Using VASP 6.6.1 at the revPBE level, the effective electron mass and band gap were computed for 7 crystals that contain tellurium, and the table below reports them. The geometries entering the workflow had already been relaxed using PBE, not the method of the property calculations. While the other values are calculated, the mean atomic mass is simply obtained from the chemical formula.

| crystal | electron mass (mₑ) | band gap (eV) | mean atomic mass (u) |
|---|---|---|---|
| Ge5Te4S (Cm) | 0.226 | 0.59 | 90.56 |
| Zn3Be2Te3Se2 (R3m) | 0.142 | 0.90 | 75.49 |
| Zn6Be4Te6Se3S (Pm) | 0.147 | 0.85 | 73.15 |
| Zn3Be2Te3SeS (Pm) | 0.162 | 0.72 | 70.80 |
| Zn6Be4Te6SeS3 (Pm) | 0.175 | 0.62 | 68.45 |
| Zn3Be2Te3S2 (Cm) | 0.179 | 0.58 | 66.11 |
| MoTeO6 (I4/m) | 0.316 | 0.61 | 39.94 |

- The two properties tend to move in opposite directions: where the band gap is larger, the effective electron mass is usually smaller.
- One exception is MoTeO6 compared with Zn3Be2Te3S2. Although the band gap of MoTeO6 is larger, at 0.61 eV against 0.58 eV, its effective electron mass of 0.316 mₑ is larger than the 0.179 mₑ of Zn3Be2Te3S2.
- Looking at the effective electron mass column, MoTeO6 stands at the top with 0.316 mₑ, whereas Zn3Be2Te3Se2, at 0.142 mₑ, has the smallest effective electron mass of the table.
- With band gap values of 0.62 eV and 0.61 eV, Zn6Be4Te6SeS3 and MoTeO6 are close in this respect, but their effective electron mass values of 0.175 mₑ and 0.316 mₑ set them clearly apart.

With revPBE, the calculated band gaps tend to be smaller than the measured values.